**The distance to the site's neighbours, maximum gap near the Fermi level and change in volume per atom of point defects in crystals that contain oxygen**

Here we have 8 point defects in crystals that contain oxygen. For each one the table gives the distance to the site's neighbours, maximum gap near the Fermi level and change in volume per atom. These are calculated values, from PBEsol runs in GPAW.

```
crystal    crystal structure                      defect  mean distance to neighbours (Å)  max. gap near the Fermi level (eV)  change in volume (%)
ZnAl4SnO8               C2/m                     12.5% N                            1.921                                 1.7                 -2.29
GeO2                  P3_121                     5.56% N                            1.851                                 1.6                  0.08
NbAlPb2O6             P4/mmm                     8.33% F                            2.085                                 1.4                  0.50
HfTiPb2O6               Pmm2                     8.33% F                            2.075                                 2.4                  0.53
W3MoO12                 Pmm2  Nb-doped, cell of 32 atoms                            1.921                                 0.6                  1.14
In2O3                   R-3c                    12.5% Sn                            2.126                                 0.8                  1.18
HfO2                  Pca2_1                     12.5% N                            2.156                                 2.6                  1.29
ZnSnO3                   R-3  Cd-doped, cell of 40 atoms                            2.278                                 1.4                  1.68
```

Which crystal has the largest distance to the site's neighbours? It is Cd-doped ZnSnO3, at 2.278 Å. The smallest belongs to GeO2 with 5.56% N, at 1.851 Å. A rough rule holds in this set. A larger change in volume per atom tends to come with a larger distance to the site's neighbours. Treat it as a tendency only. The trend does not hold for every pair. Compare Nb-doped W3MoO12 with NbAlPb2O6 with 8.33% F. The change in volume per atom of Nb-doped W3MoO12 is 1.14 %, that of NbAlPb2O6 with 8.33% F is 0.50 %. But the distance to the site's neighbours of Nb-doped W3MoO12 is smaller, at 1.921 Å against 2.085 Å.